The following table holds calculated maximum gap near the Fermi level and change in volume per atom for 6 point defects in crystals that contain oxygen. VASP 6.6.1 was used with SG4 for all of them.

| crystal | crystal structure | defect | max. gap near the Fermi level (eV) | change in volume (%) |
|---|---|---|---|---|
| SrO | rock salt | Se-doped, cell of 32 atoms | 2.89 | 4.90 |
| SrSiO3 | cubic perovskite | Sn-doped, cell of 40 atoms | 2.45 | 4.53 |
| MgAl2O4 | Cmcm | 4.17% S | 4.33 | 4.36 |
| Ta2O5 | Pmmn | 25% Sn | 2.18 | 2.39 |
| Y2CN2O2 | P6_3/mmc | Si-doped, cell of 42 atoms | 1.99 | 1.75 |
| BaTiO3 | Amm2 | Lu-doped, cell of 40 atoms | 2.09 | −1.96 |

Crystals with a larger change in volume per atom mostly have a larger maximum gap near the Fermi level as well. Not every pair follows the trend. For Se-doped SrO, the change in volume per atom is 4.90 % and the maximum gap near the Fermi level is 2.89 eV. For MgAl2O4 with 4.17% S, they are 4.36 % and 4.33 eV. So Se-doped SrO has the larger change in volume per atom but the smaller maximum gap near the Fermi level. MgAl2O4 with 4.17% S has the largest maximum gap near the Fermi level, with 4.33 eV. Si-doped Y2CN2O2 has the smallest, with 1.99 eV.